Data on crystals that contain cadmium: mean nearest-neighbour distance and shear modulus

Calculations with MACE-MPA-0 in MACE provided the mean nearest-neighbour distance and shear modulus for the 19 crystals that contain cadmium in the following table. No calculation is needed for the mean atomic mass, which is determined by the formula.

| crystal | mean nearest-neighbour distance (Å) | shear modulus (GPa) | mean atomic mass (u) |
|---|---|---|---|
| Li2CdSiO4 (Pmn2_1) | 1.811 | 40.03 | 27.3 |
| Mg2Cd2SiGeO8 (Imm2) | 1.868 | 67.38 | 35.9 |
| VInCd2O6 (C2/m) | 1.996 | 64.06 | 48.7 |
| Mn4CdO8 (C2/m) | 2.003 | 28.97 | 35.4 |
| MgCdCuO3 (Cm) | 2.010 | 24.51 | 41.4 |
| MgZn3Cd2O6 (P3m1) | 2.026 | 28.81 | 45.1 |
| CaZnCd2O4 (P-42m) | 2.107 | 20.62 | 49.3 |
| MgCd4O5 (I-4) | 2.108 | 22.89 | 55.4 |
| Mg2Cd2SO3 (P4/mmm) | 2.258 | 49.79 | 44.2 |
| ZnCdO2 (P4/mmm) | 2.288 | 52.59 | 52.4 |
| CdCoSe2 (Cm) | 2.448 | 9.59 | 82.3 |
| Be4CdAu3 (R3) | 2.464 | 42.03 | 92.4 |
| MgZnCd2Se4 (I-4) | 2.562 | 16.65 | 78.8 |
| Mg2ZnCd3Te2Se4 (Cm) | 2.628 | 16.03 | 85.2 |
| Cd3Se2S (I-4m2) | 2.642 | 13.10 | 87.9 |
| Cd4TeSe3 (P-43m) | 2.730 | 13.22 | 101.8 |
| Cd2BiAsTe6 (P31m) | 2.876 | 6.40 | 127.4 |
| Cd4HgTe5 (Imm2) | 2.877 | 12.32 | 128.8 |
| CdTe (wurtzite) | 2.880 | 11.72 | 120.0 |

For shear modulus, the extremes are Mg2Cd2SiGeO8 with 67.38 GPa and Cd2BiAsTe6 with 6.40 GPa. Where the shear modulus is higher, the mean nearest-neighbour distance is in most cases smaller. One case against the tendency: ZnCdO2, with a higher shear modulus than MgCdCuO3 (52.59 GPa against 24.51 GPa), has a mean nearest-neighbour distance of 2.288 Å, which is larger than the 2.010 Å of MgCdCuO3. Split by whether they contain oxygen, the crystals give mean values of shear modulus of 39.97 GPa for the 10 that do and 15.67 GPa for those that do not.